Below are 9 crystals of space group Pc. Their formation energy, effective electron mass and band gap were calculated with PBE. The program was SIESTA. The mean atomic mass is not a result of the calculations. It follows from the formula.

```
crystal,formation energy (eV/atom),mean atomic mass (u),electron mass (mₑ),band gap (eV)
HfGeO4,-2.616,52.5,0.54,3.3
Mg2SiGeN4,-0.962,25.7,0.28,3.1
Hf2SiSnO8,-2.665,52.6,0.44,2.7
Zn2SiGeN4,-0.582,35.9,0.23,2.5
HfCd2SiN4,-0.776,60.9,0.37,1.4
Cd2SiGeN4,-0.357,47.7,0.20,1.2
Al2CuAgSe4,-0.593,67.7,0.13,1.1
Cd2SiSnN4,-0.224,53.5,0.13,0.7
MgCdHg2Te4,-0.430,131.0,0.03,0.3
```

The effective electron mass ranges from 0.03 mₑ for MgCdHg2Te4 to 0.54 mₑ for HfGeO4. As a rule, a larger effective electron mass goes with a larger band gap in this table. An exception is Hf2SiSnO8. Its effective electron mass of 0.44 mₑ is larger than the 0.28 mₑ of Mg2SiGeN4. Its band gap of 2.7 eV is smaller than the 3.1 eV of Mg2SiGeN4.